The values of volumes per atom in the table come from MACE-MPA-0 calculations in MACE on 15 crystals that contain boron. The column for mean atomic mass follows directly from each formula and involves no calculation of the crystal.

```
crystal      structure  volume per atom (Å³)  mean atomic mass (u)
AlGaB2O6           R32                 8.598                 21.43
CrAlB3              Cm                 8.943                 22.28
YB6              Pm-3m                 9.948                 21.97
Al7BN8            P3m1                10.003                 19.48
Al2InBN4          P3m1                10.672                 29.45
YCo3B2          P6/mmm                10.838                 47.89
VSi2B              R3m                11.873                 29.48
YNiBC           P4/nmm                12.141                 42.61
Re3B              Cmcm                12.625                142.36
Nb3B2           P4/mbm                12.812                 60.07
SrB2            P6/mmm                13.892                 36.41
Al2GaBP4            Cm                18.255                 32.30
AlGa2BP4            Cm                18.456                 37.64
In4B2Sb3As3         C2                26.020                 89.25
GaIn2BTe6        P-6m2                30.423                107.58
```

Where the volume per atom is larger, the mean atomic mass is usually higher too. Al2GaBP4 and YCo3B2 run against this tendency: Al2GaBP4 has the larger volume per atom of the two (18.255 Å³ against 10.838 Å³), yet its mean atomic mass, 32.30 u, is lower than that of YCo3B2, 47.89 u. Splitting the table, we find a mean volume per atom of 22.372 Å³ for the 3 crystals that contain indium and of 12.365 Å³ for all others. The volume per atom ranges from 8.598 Å³ for AlGaB2O6 to 30.423 Å³ for GaIn2BTe6.